Calculations with r2SCAN in GPAW gave the density, mean nearest-neighbour distance and band gap shown below for 17 crystals with the cubic perovskite structure. The column for mean atomic mass follows directly from each formula and involves no calculation of the crystal.

| crystal | density (g/cm³) | mean atomic mass (u) | mean nearest-neighbour distance (Å) | band gap (eV) |
|---|---|---|---|---|
| CsCaCl3 | 2.929 | 55.87 | 2.9293 | 6.14 |
| KNbS3 | 3.312 | 45.64 | 2.6284 | 0.00 |
| BaLiCl3 | 3.587 | 50.12 | 2.6406 | 4.79 |
| MgTiO3 | 3.597 | 24.03 | 2.0650 | 2.49 |
| CsCaF3 | 4.130 | 46.00 | 2.4483 | 8.02 |
| CsSrF3 | 4.230 | 55.50 | 2.5858 | 7.13 |
| RbPbBr3 | 4.253 | 106.48 | 3.2073 | 1.98 |
| RbCdBr3 | 4.360 | 87.52 | 2.9794 | 1.44 |
| CsMgF3 | 4.802 | 42.84 | 2.2739 | 7.97 |
| RbCdF3 | 4.914 | 50.97 | 2.3910 | 3.87 |
| TiPbS3 | 5.411 | 70.25 | 2.5767 | 0.00 |
| CsNbSe3 | 5.595 | 92.55 | 2.7933 | 0.00 |
| CsCdF3 | 5.598 | 60.46 | 2.4235 | 4.08 |
| KTaSe3 | 5.775 | 91.39 | 2.7525 | 0.00 |
| LiTaO3 | 6.450 | 47.18 | 2.1282 | 2.84 |
| CaHfO3 | 6.488 | 53.31 | 2.2123 | 4.26 |
| BaPbO3 | 8.248 | 78.51 | 2.3234 | 0.00 |

As a rule, the mean nearest-neighbour distance is larger for the crystals whose mean atomic mass is higher. The tendency does not hold for BaPbO3 and BaLiCl3. Although BaPbO3 has the higher mean atomic mass, 78.51 u against 50.12 u, its mean nearest-neighbour distance of 2.3234 Å is smaller than the 2.6406 Å of BaLiCl3. The series CsMgF3 2.2739 Å, CsCaF3 2.4483 Å, CsSrF3 2.5858 Å replaces one element by the next one down its group. The mean nearest-neighbour distance increases at every step.